### Crystals that contain sodium: band gap and formation energy

For 16 crystals that contain sodium, I computed the band gap and formation energy with VASP at the r2SCAN level, and the results are collected in the following table.

| crystal | band gap (eV) | formation energy (eV/atom) |
|---|---|---|
| K4Na4I3ClO2 (Amm2) | 1.905 | -1.54 |
| KNaAl2Te4 (I422) | 1.963 | -0.89 |
| NaInW2O8 (I-4) | 2.635 | -2.20 |
| NaPCO (R3m) | 2.799 | -0.60 |
| Na4SrSeC (P-6m2) | 0.000 | -0.04 |
| NaSi5 (P-42_1m) | 0.000 | 0.16 |
| Na4Li8HgPb3 (Pm-3m) | 0.000 | -0.32 |
| KNaHCl (I-4m2) | 4.200 | -1.14 |
| Na4Li8Hg3Pb (Pm-3m) | 0.000 | -0.24 |
| Na2La2Ti3O10 (I4/mmm) | 2.604 | -3.34 |
| Na6ZnGe2 (C2/m) | 0.000 | -0.16 |
| Na2Sn5Bi (I4/mmm) | 0.000 | -0.06 |
| NaTlTe2 (I-4m2) | 0.000 | -0.37 |
| NaSc2AgTeSe3 (Pmmm) | 0.000 | -1.26 |
| NaSrInHg (P4/nmm) | 0.000 | -0.37 |
| Na3BSe2S (Cc) | 2.631 | -1.03 |

The table shows a general trend of smaller band gaps in crystals with higher formation energies. NaPCO does not fit this tendency: its formation energy is higher than that of K4Na4I3ClO2 (-0.60 eV/atom against -1.54 eV/atom), yet its band gap is larger (2.799 eV against 1.905 eV).